Young's modulus, elastic constant C12 and elastic constant C44 of selected crystals of space group P3m1

The table below lists Young's modulus, elastic constant C12 and elastic constant C44 for 10 crystals of space group P3m1, calculated with MACE-MPA-0 in MACE 0.3.16. Unlike the other columns, mean atomic mass follows from the formula and was not calculated.

| crystal | Young's modulus (GPa) | C12 (GPa) | mean atomic mass (u) | C44 (GPa) |
|---|---|---|---|---|
| GaInBiP | 30 | 36 | 106 | 15 |
| Mg4Te2SeS | 40 | 36 | 58 | 13 |
| Ga2BiAs | 44 | 32 | 106 | 16 |
| Zn6TeSe4S | 63 | 42 | 72 | 20 |
| GaIn2AsP2 | 71 | 45 | 73 | 24 |
| AlGaPN | 120 | 61 | 35 | 45 |
| Nb3W2Mo | 218 | 210 | 124 | 112 |
| HfMo2SiC2 | 220 | 145 | 70 | 85 |
| TaNb4CrN6 | 268 | 216 | 57 | 35 |
| TiVCN | 372 | 160 | 31 | 115 |

Of all entries, TaNb4CrN6 has the highest elastic constant C12, at 216 GPa. Ga2BiAs has the lowest, at 32 GPa. In most cases, the crystal with the higher Young's modulus also has the higher elastic constant C12.

Ga2BiAs and GaInBiP do not fit the tendency. The Young's modulus of Ga2BiAs is higher (44 GPa against 30 GPa), while its elastic constant C12 is lower (32 GPa against 36 GPa). Splitting the table, the 4 crystals that contain gallium average 44 GPa in elastic constant C12, against 135 GPa for all others.